### Table of surface energy and mean nearest-neighbour distance, films that contain boron

Calculated values of surface energy and mean nearest-neighbour distance follow for 13 films that contain boron. Method: SevenNet-0. Program: SevenNet 0.13.0.

```
crystal         crystal structure    film  surface energy (J/m²)  mean nearest-neighbour distance (Å)
Ga2BSb2As(100)               Imm2   7.9 Å                   0.30                                 2.28
W2B(101)                   I4/mcm   7.2 Å                   3.39                                 2.26
CoWB(001)                    Pnma   9.8 Å                   3.74                                 2.16
GaBAs2(11-20)                 R3m   3.7 Å                   0.32                                 2.13
AlBAs2(110)                  C2/m   7.0 Å                   0.68                                 2.09
WB(110)                  I4_1/amd   4.4 Å                   2.44                                 2.04
ZrB2(10-11)                P6/mmm  12.9 Å                   2.24                                 2.03
Mn2AlB2(100)                 Cmmm   7.2 Å                   2.50                                 2.02
VB(001)                      Cmcm  10.4 Å                   3.28                                 2.00
AlB2(11-20)                P6/mmm   7.5 Å                   1.49                                 1.92
VB2(10-11)                 P6/mmm  11.7 Å                   1.95                                 1.89
ThB6(311)                   Pm-3m   4.9 Å                   1.59                                 1.82
BN(11-20)                wurtzite   7.6 Å                   2.35                                 1.50
```

- CoWB(001) has the highest surface energy in the table, at 3.74 J/m². Ga2BSb2As(100) has the lowest, at 0.30 J/m².
- The surface energy does not follow the mean nearest-neighbour distance in any clear way in this set.
- Grouped by whether they contain arsenic: mean surface energy is 0.43 J/m² for the 3 that do and 2.50 J/m² for those that do not.